Table of density of states near the Fermi level and defect formation energy for point defects in crystals that contain titanium

The table below lists the density of states near the Fermi level and defect formation energy of 16 point defects in crystals that contain titanium. All values were calculated with PBEsol in GPAW 26.7.0.

```
crystal	crystal structure	defect	DOS within 0.4 eV of the Fermi level (states/eV per atom)	defect formation energy (eV)
Ti	fcc	H interstitial, cell of 28 atoms	1.6	-0.810
ZrTiSi4	Amm2	Zr-on-Ti antisite, cell of 30 atoms	0.3	-0.114
TiNbCo4	F-43m	Ti-on-Co antisite, cell of 24 atoms	1.4	0.076
TiSn3Se4S4	C2/m	Sn-on-Se antisite, cell of 24 atoms	0.3	0.110
Zr3TiC4	Pm-3m	Ti-on-Zr antisite, cell of 32 atoms	0.2	0.338
CaTiB4C4	P4/m	B-on-C antisite, cell of 40 atoms	0.2	1.053
TiTaSi2	R-3m	Si vacancy, cell of 27 atoms	0.5	1.583
TiTaAl2	Amm2	Ta vacancy (site 3 of 3), cell of 23 atoms	0.7	1.804
Ti3NbSi4	Pmmm	Si vacancy (site 2 of 2), −1.2% biaxial strain in the (001) plane, cell of 31 atoms	0.6	2.222
TiH2	fluorite	Ti vacancy, cell of 47 atoms	0.4	2.513
SrTiNi2Sb2	R3m	Ni-on-Sb antisite (4-fold site), cell of 24 atoms	0.4	3.030
TiSi2	Fddd	Ti-on-Si antisite, cell of 36 atoms	0.4	3.129
Hf2Ti6CN7	I4/mmm	N vacancy (site 1 of 3), cell of 31 atoms	0.4	3.161
Hf3Ti4TaSi8	Pm	Ti vacancy (site 3 of 4), cell of 31 atoms	0.4	3.359
Ti2ReB2	P4/mbm	Re vacancy, cell of 29 atoms	0.4	3.666
ZrTiN2	P4/mmm	Zr vacancy, cell of 31 atoms	0.4	4.248
```

In these data the defect formation energy does not follow the density of states near the Fermi level in any evident way. The defect formation energy spans from -0.810 eV for the H interstitial in Ti to 4.248 eV for the Zr vacancy in ZrTiN2. The energies listed are for neutral defects, where atoms are exchanged with the pure elements.